## Crystals that contain nickel: density of states near the Fermi level and volume per atom

The density of states near the Fermi level and volume per atom shown here were calculated for 19 crystals that contain nickel with SIESTA at the revPBE level.

| crystal | DOS within 0.2 eV of the Fermi level (states/eV per atom) | volume per atom (Å³) |
|---|---|---|
| NiAs (zinc blende) | 0.868 | 19.087 |
| Ni2AuSb (Heusler) | 0.642 | 15.212 |
| LaNiPtSi2 (I4mm) | 0.461 | 17.902 |
| CoNiSiGe (P2_1/m) | 0.415 | 12.947 |
| Ni4Si3Ge (Pm) | 0.279 | 12.791 |
| NiSb2 (Pnnm) | 0.453 | 22.303 |
| CoNiRuSi6 (Imm2) | 0.408 | 14.024 |
| Ni3Cu2AgGe2 (Pmm2) | 0.707 | 13.311 |
| HfNi2Si2 (I4/mmm) | 0.549 | 13.905 |
| NiW3 (Cu3Au type) | 0.815 | 15.121 |
| Ni3PdGe4 (Pm) | 0.328 | 14.858 |
| NiIr3Si4 (Pm) | 0.258 | 14.236 |
| CoNiSi4 (P4/mmm) | 0.202 | 13.219 |
| TiNi (P4/nmm) | 1.251 | 13.856 |
| Ni2AuSn (Heusler) | 0.590 | 14.985 |
| NiSi2 (fluorite) | 0.306 | 13.684 |
| NiAs (rock salt) | 0.683 | 15.220 |
| FeNi (CsCl type) | 1.622 | 12.027 |
| Al2Ni (P-3m1) | 0.431 | 13.986 |

Knowing the density of states near the Fermi level of a crystal in this table says little about its volume per atom. Crystals that contain silicon, 8 in number, average 0.360 states/eV per atom in density of states near the Fermi level, compared with 0.763 states/eV per atom for the rest.